Calculated formation energy and density for a set of crystals of space group I4/mcm

The formation energy and density shown below for 7 crystals of space group I4/mcm were calculated with PET-OMat-S, with every run done in UPET 0.3.1.

```
crystal  formation energy (eV/atom)  density (g/cm³)
Zr2Si                         −0.79              6.0
Ni2B                          −0.28              8.1
Fe5SiB2                       −0.36              7.0
Ti5Si3                        −0.73              4.3
La5Si3                        −0.60              5.8
TlS                           −0.22              7.1
Zr2Ni                         −0.33              7.2
```

The highest density in the table, 8.1 g/cm³, is found for Ni2B. At the other end, Ti5Si3 has the lowest density, 4.3 g/cm³. On the whole, the higher the formation energy, the higher the density. The rule does not hold for every pair. Although Ti5Si3 has the higher formation energy (−0.73 eV/atom, compared with −0.79 eV/atom for Zr2Si), its density of 4.3 g/cm³ is lower than the 6.0 g/cm³ of Zr2Si. For the other crystals the mean density is 7.5 g/cm³, whereas the 4 crystals that contain silicon average 5.8 g/cm³.